Table of mean nearest-neighbour distance, elastic constant C13, longitudinal speed of sound and elastic constant C44 for crystals that contain thorium

The table below lists mean nearest-neighbour distance, elastic constant C13, longitudinal speed of sound and elastic constant C44 for 11 crystals that contain thorium. All values were calculated with SevenNet-l3i5 in SevenNet.

| crystal | mean nearest-neighbour distance (Å) | C13 (GPa) | longitudinal speed of sound (km/s) | C44 (GPa) |
|---|---|---|---|---|
| ThSeO (P4/nmm) | 2.653 | 85.18 | 4.343 | 45 |
| ThTeO (P4/nmm) | 2.723 | 58.32 | 3.553 | 43 |
| Th2Al (I4/mcm) | 3.103 | 55.77 | 3.237 | 26 |
| ThAsTe (P4/nmm) | 3.121 | 52.03 | 3.364 | 27 |
| ThPt2Si2 (Fmmm) | 2.600 | 150.46 | 4.131 | 62 |
| ThNi2P2 (P4/nmm) | 2.459 | 136.07 | 5.257 | 67 |
| Th5Sn3 (P6_3/mcm) | 3.226 | 43.63 | 2.975 | 13 |
| Th5Sb3 (P6_3/mcm) | 3.181 | 41.01 | 3.083 | 13 |
| ThBiSe (P4/nmm) | 3.039 | 44.75 | 3.098 | 12 |
| Th3Pb2 (P4/mbm) | 3.273 | 65.73 | 2.970 | 36 |
| ThSO (P4/nmm) | 2.600 | 90.02 | 4.829 | 49 |

Crystals with a higher elastic constant C13 mostly have a higher elastic constant C44 as well. It is a tendency, not a strict rule. ThBiSe is one case that doesn't fit. Its elastic constant C13 of 44.75 GPa is higher than the 41.01 GPa of Th5Sb3. Its elastic constant C44 of 12 GPa is lower than the 13 GPa of Th5Sb3. The elastic constant C44 of ThNi2P2 is the highest here, 67 GPa. The elastic constant C44 of ThBiSe is the lowest, 12 GPa.